Crystals with the wurtzite structure and their lattice parameter c, band gap and density

The table below lists lattice parameter c, band gap and density for 8 crystals with the wurtzite structure. All values are calculated, using SCAN in GPAW.

<table>
<tr><th>crystal</th><th>c (Å)</th><th>band gap (eV)</th><th>density (g/cm³)</th></tr>
<tr><td>LiCl</td><td>6.215</td><td>6.6</td><td>1.73</td></tr>
<tr><td>AlP</td><td>6.345</td><td>2.3</td><td>2.35</td></tr>
<tr><td>AlN</td><td>4.980</td><td>4.9</td><td>3.27</td></tr>
<tr><td>AlAs</td><td>6.588</td><td>2.0</td><td>3.70</td></tr>
<tr><td>BeSe</td><td>6.004</td><td>3.7</td><td>4.25</td></tr>
<tr><td>AgI</td><td>7.580</td><td>1.7</td><td>5.52</td></tr>
<tr><td>InSb</td><td>7.552</td><td>0.0</td><td>5.72</td></tr>
<tr><td>GaN</td><td>5.226</td><td>2.2</td><td>5.95</td></tr>
</table>

For band gap, LiCl is at the top with 6.6 eV. InSb is at the bottom with 0.0 eV. Band gap and lattice parameter c tend to go opposite ways. Where the band gap is larger, the lattice parameter c is usually smaller. It doesn't hold for every pair. LiCl has a band gap of 6.6 eV and GaN one of 2.2 eV. Still, the lattice parameter c of LiCl (6.215 Å) is larger than that of GaN (5.226 Å). In AlN 4.9 eV, AlP 2.3 eV, AlAs 2.0 eV, one element is replaced by the next one down its group. Each step lowers the band gap.